Calculated here with PBEsol in VASP 6.6.1: band gap and effective electron mass of 11 crystals that contain oxygen, one row per crystal. The geometries used here come from an earlier relaxation with PBE. The mean atomic mass follows from the formula alone and is not an output of the runs.

```
crystal,mean atomic mass (u),band gap (eV),electron mass (mₑ)
MgZnCdO3 (P3m1),41.68,0.4,0.1
Mg3Cd5O8 (Pm),47.68,0.5,0.2
BaCaSn2O6 (P4/mmm),51.08,0.8,0.2
ScZn2Ga3O8 (R-3m),36.63,2.3,0.2
Hf2SiGeO8 (C2/m),48.81,1.5,0.4
LuY3O6 (R3),53.77,4.3,0.4
MgHf2O5 (Cmcm),57.66,4.7,0.5
Ta2O5 (Pbam),63.13,2.9,0.7
LaLuAl2O6 (I-42m),46.38,3.8,0.7
HfSiN2O (Cm),50.12,3.1,1.1
Zr3GeO8 (C222),39.52,3.6,1.6
```

As a rule, though with exceptions, the effective electron mass is larger in crystals whose band gap is larger. Compared with Ta2O5, LuY3O6 has a larger band gap, 4.3 eV against 2.9 eV, and nevertheless a smaller effective electron mass, 0.4 mₑ against 0.7 mₑ. MgHf2O5 has the largest band gap of the set, 4.7 eV, while the smallest band gap is that of MgZnCdO3, 0.4 eV.